This table holds calculated values of the volume per atom, formation energy and density for 11 crystals that contain nickel, obtained with PBE+D3(BJ) in GPAW. The mean atomic mass in the table is not a result of the calculations but follows from the formula.

| crystal | structure | mean atomic mass (u) | volume per atom (Å³) | formation energy (eV/atom) | density (g/cm³) |
|---|---|---|---|---|---|
| NiPdTe4 | P2/m | 112.59 | 22.689 | -0.3091 | 8.24 |
| NiTe2 | CdI2 type | 104.63 | 21.576 | -0.2773 | 8.05 |
| NiTe2 | Pa-3 | 104.63 | 20.913 | -0.2407 | 8.31 |
| NiPtTe2 | R3m | 127.24 | 20.580 | -0.2361 | 10.27 |
| Nb2NiS5 | Cmcm | 50.60 | 18.702 | -1.0063 | 4.49 |
| Ni2TeSe | P4mm | 80.99 | 17.950 | -0.2090 | 7.49 |
| NiPS3 | C2/m | 37.17 | 17.683 | -0.3391 | 3.49 |
| NbNiS4 | P-6m2 | 46.64 | 17.558 | -0.7090 | 4.41 |
| Ni2Pt3Si3Ge2 | Cmmm | 93.21 | 14.559 | -0.2896 | 10.63 |
| NiPtO4 | C2/m | 52.96 | 11.194 | -0.5299 | 7.86 |
| NiO2 | P-3m1 | 30.23 | 10.044 | -0.6726 | 5.00 |

- The volume per atom is largest for NiPdTe4, at 22.689 Å³, and smallest for NiO2, at 10.044 Å³.
- In most cases, a crystal with a higher mean atomic mass also has a larger volume per atom.
- The tendency does not hold for Ni2Pt3Si3Ge2 and Nb2NiS5. With 93.21 u against 50.60 u, Ni2Pt3Si3Ge2 has the higher mean atomic mass, yet its volume per atom is smaller: 14.559 Å³ against 18.702 Å³.
- Splitting the table, we find a mean volume per atom of 20.742 Å³ for the 5 crystals that contain tellurium and of 14.957 Å³ for the rest.